# The ionisation energy, band gap and electron affinity of single layers that contain sulfur

The table below lists the calculated ionisation energy, band gap and electron affinity of 11 single layers that contain sulfur, obtained with r2SCAN in GPAW 26.7.0.

```
crystal,ionisation energy (eV),band gap (eV),electron affinity (eV)
Hf3TeSeS4,6.09,1.2,4.92
CrPS4,6.16,1.4,4.73
Zr3HfTe2Se4S2,5.37,0.4,4.97
Sc2Ge2S5,6.16,1.2,4.99
ZrHf3Te2Se4S2,5.31,0.4,4.87
TiSn3S8,6.82,0.8,5.98
Al2In2SeS3,6.47,2.6,3.90
Pb4Se3S,4.58,1.7,2.86
Pb8Se5S3,4.60,1.8,2.81
Sc2Pb2S5,6.44,0.8,5.60
GeSnS4,6.85,1.3,5.57
```

Of the crystals in the table, 3 contain tellurium. Their mean band gap is 0.7 eV, against 1.4 eV for the others. The electron affinity and the band gap tend to run counter to each other, with a larger electron affinity generally accompanied by a smaller band gap. Still, there are departures from the trend, such as GeSnS4 and ZrHf3Te2Se4S2. Here GeSnS4 has the larger electron affinity, at 5.57 eV against 4.87 eV, while its band gap is larger, at 1.3 eV against 0.4 eV.